## Calculated band gap and refractive index for crystals that contain strontium

The following 8 crystals that contain strontium were calculated with LDA. The program was VASP. The table shows their band gap and refractive index. A prior relaxation with r2SCAN provided the crystal structures. The mean atomic mass is not a result of the calculations. It follows directly from the formula.

```
crystal     structure  band gap (eV)  long-wavelength refractive index  mean atomic mass (u)
Sr2CdSe2F2      P-4m2            1.7                              2.27                 69.08
SrTi2PbO6        Pmm2            2.0                              2.55                 48.65
Sr2TaAlO6       Fm-3m            3.5                              2.10                 47.92
Sr2HfSiO6       Fm-3m            4.2                              2.07                 47.78
Sr2TiO4        I4/mmm            1.9                              2.25                 41.01
SrO2             Cmcm            2.3                              1.70                 39.87
SrCaTi2O6          R3            3.5                              2.18                 31.94
SrMgC4           Cmmm            1.8                              1.92                 26.66
```

Crystals with a higher refractive index tend to have a higher mean atomic mass as well. The rule is not strict. Sr2TiO4 is an exception. Its refractive index is higher than that of Sr2TaAlO6 (2.25 against 2.10). Yet its mean atomic mass, 41.01 u, is lower than that of Sr2TaAlO6, 47.92 u. Another exception appears when SrCaTi2O6 is compared with Sr2HfSiO6. SrCaTi2O6 has a higher refractive index (2.18 against 2.07). Its mean atomic mass is still lower (31.94 u against 47.78 u). The refractive index reaches its maximum for SrTi2PbO6 and its minimum for SrO2. The two values are 2.55 and 1.70. In refractive index, Sr2CdSe2F2 and Sr2TiO4 are nearly alike, at 2.27 and 2.25. In mean atomic mass they differ clearly, at 69.08 u and 41.01 u. Consider the 3 crystals that contain titanium. Their mean refractive index is 2.33. The remaining crystals average 2.01.